The following table covers 6 crystals of space group Amm2 and gives their formation energy, density of states near the Fermi level and Fermi velocity as calculated with PBE+D3(BJ) in VASP. We take the mean atomic mass from the formula. It is not a calculation result.

\begin{tabular}{lrrrr}
\hline
crystal & formation energy (eV/atom) & DOS within 0.2 eV of the Fermi level (states/eV per atom) & mean atomic mass (u) & mean Fermi velocity (×10⁵ m/s) \\
\hline
MgCuO2 & -1.498 & 0.398 & 29.96 & 3.391 \\
KAlTe2 & -0.461 & 0.427 & 80.32 & 5.975 \\
NaAlTe2 & -0.434 & 0.400 & 76.29 & 6.151 \\
GaAgSeS & -0.279 & 0.212 & 72.16 & 8.728 \\
AlAgTe2 & -0.091 & 0.241 & 97.51 & 9.085 \\
AlCuTe2 & -0.057 & 0.237 & 86.43 & 8.769 \\
\hline
\end{tabular}

KAlTe2 tops the table in density of states near the Fermi level with 0.427 states/eV per atom. GaAgSeS sits at the bottom with 0.212 states/eV per atom. Crystals with a higher density of states near the Fermi level mostly have a lower formation energy. One exception is KAlTe2 compared with MgCuO2. Its density of states near the Fermi level is higher (0.427 states/eV per atom against 0.398 states/eV per atom), while its formation energy is higher (-0.461 eV/atom against -1.498 eV/atom). With a density of states near the Fermi level of 0.398 states/eV per atom for MgCuO2 and 0.400 states/eV per atom for NaAlTe2, the two match closely, yet their formation energies differ clearly: -1.498 eV/atom against -0.434 eV/atom.